Listed below are the maximum atomic spin moment and maximum gap near the Fermi level of 15 point defects in crystals that contain titanium. The numbers come from calculations with PBEsol as the method and GPAW as the code. Before these calculations, the crystal structures had been relaxed with PBE.

| crystal | crystal structure | defect | max. spin moment of an atom (μB) | max. gap near the Fermi level (eV) |
|---|---|---|---|---|
| Ti3MnO8 | P6_3mc | Ta-doped, cell of 24 atoms | 3.482 | 0.9 |
| TiPtSi | half-Heusler | 12.5% Mn | 3.330 | 0.2 |
| Ti2VGeO8 | Cmm2 | Ge-on-Ti antisite (site 2 of 2), cell of 24 atoms | 0.890 | 0.6 |
| HfTiO4 | Pmn2_1 | Hf vacancy, cell of 23 atoms | 0.601 | 2.4 |
| TiZnCl2O2 | – | S-doped, sheet, cell of 24 atoms | 0.436 | 1.4 |
| Hf2TiGeO8 | Cm | Hf vacancy (site 1 of 2), cell of 35 atoms | 0.399 | 2.2 |
| TiSi2O6 | C2 | 16.7% P | 0.297 | 0.9 |
| BaTiO3 | R3m | 16.7% N | 0.283 | 1.0 |
| Ba2HfTiO6 | Amm2 | 16.7% N | 0.271 | 1.6 |
| Ba2ZrTiO6 | P4mm | 16.7% N | 0.263 | 1.2 |
| PbTiO3 | P4mm | 25% In | 0.256 | 0.7 |
| Mg2TiO4 | Imma | Mg-on-Ti antisite, cell of 28 atoms | 0.195 | 2.4 |
| ZrHf2TiO8 | P-42m | N-doped, cell of 24 atoms | 0.180 | 2.8 |
| TiO2 | Fd-3m | Ga-doped, cell of 24 atoms | 0.063 | 3.4 |
| TiSiO4 | F-43m | 25% Al | 0.056 | 4.1 |

In most pairs of crystals, the one with the larger maximum atomic spin moment has the smaller maximum gap near the Fermi level. The tendency does not hold for the Hf vacancy in HfTiO4 compared with PbTiO3 with 25% In. With 0.601 μB its maximum atomic spin moment is larger than the 0.256 μB of PbTiO3 with 25% In, while its maximum gap near the Fermi level of 2.4 eV is larger than 0.7 eV. The maximum atomic spin moment spans from 0.056 μB for TiSiO4 with 25% Al to 3.482 μB for Ta-doped Ti3MnO8.